### Computed surface energy and mean nearest-neighbour distance of selected films with (110) faces that contain copper

The table below gives the surface energy and mean nearest-neighbour distance of 14 films with (110) faces that contain copper, all calculated with PET-OMat-S in UPET.

```
crystal         crystal structure    film  surface energy (J/m²)  mean nearest-neighbour distance (Å)
Al2CuAg(110)                 P4mm   9.9 Å                   0.99                                2.657
TiCu2Au(110)               P4/mmm   6.7 Å                   1.35                                2.624
AlCu8(110)                 I4/mmm  10.8 Å                   1.58                                2.545
ZnCu(110)               CsCl type   6.2 Å                   1.08                                2.545
Al2Cu(110)           antifluorite   8.2 Å                   1.27                                2.496
Al2NiCu(110)               P4/mmm   6.2 Å                   1.26                                2.493
Al5Ni3Cu2(110)             P4/mmm   4.1 Å                   1.35                                2.476
NiCu3(110)                   Pmmm   4.1 Å                   1.60                                2.461
InCuSe2(110)                I-42d   8.3 Å                   0.32                                2.438
CoCu2(110)                   C2/m   9.4 Å                   1.97                                2.423
AlCoCu(110)          half-Heusler   7.7 Å                   0.65                                2.378
AlCuSe2(110)                I-42d   5.9 Å                   0.32                                2.373
NiCuSi(110)          half-Heusler   9.5 Å                   1.38                                2.316
CoCuAs4(110)                  P-1   5.8 Å                   0.38                                2.313
```

NiCuSi(110) and CoCuAs4(110) have almost the same mean nearest-neighbour distance (2.316 Å and 2.313 Å), but their surface energies differ clearly: 1.38 J/m² against 0.38 J/m². The mean nearest-neighbour distance and the surface energy show no clear relation in this table.